**Calculated values for crystals of space group Cmmm: minimum optical phonon frequency, mean nearest-neighbour distance and shear modulus**

Collected below are the minimum optical phonon frequency, mean nearest-neighbour distance and shear modulus of 8 crystals of space group Cmmm, obtained from EAM calculations carried out with LAMMPS.

```
crystal	min. optical phonon at Γ (cm⁻¹)	mean nearest-neighbour distance (Å)	shear modulus (GPa)
Fe4Co5Pt	24	2.441	68
Fe5Co4Ni	47	2.454	63
FeCo5Pt6	53	2.614	65
Fe2Co3Pt	67	2.428	78
CuPd3	75	2.712	50
Al7Pt	81	2.799	41
FeCo2Ni	117	2.507	57
FeNi7	125	2.491	78
```

Where the shear modulus is higher, the mean nearest-neighbour distance is usually smaller. A comparison of FeNi7 with Fe4Co5Pt runs the other way. With 78 GPa against 68 GPa, the shear modulus of FeNi7 is higher, while its mean nearest-neighbour distance, 2.491 Å against 2.441 Å, is larger.